# Volume per atom and density results for crystals of two elements

The table below lists the volume per atom and density of 7 crystals of two elements, calculated with PBEsol in VASP. The mean atomic mass listed was obtained from the formula of each crystal.

```
crystal           volume per atom (Å³)  density (g/cm³)  mean atomic mass (u)
Mn3Si (Fm-3m)                     10.8             7.42                 48.22
MoN2 (P4/mbm)                      8.4             8.21                 41.32
CdSe (rock salt)                  22.4             7.09                 95.69
Cu2Au (Cmcm)                      13.3            13.47                108.02
VMo (Cmmm)                        14.1             8.62                 73.45
NbTe4 (P4/mcc)                    28.6             7.01                120.66
CdI2 (P-3m1)                      37.8             5.36                122.07
```

The volume per atom ranged from 8.4 Å³ for MoN2 to 37.8 Å³ for CdI2. Crystals with a larger volume per atom generally had a higher mean atomic mass as well. Against the tendency, CdSe shows a larger volume per atom than Cu2Au (22.4 Å³ vs. 13.3 Å³), while its mean atomic mass is lower (95.69 u vs. 108.02 u).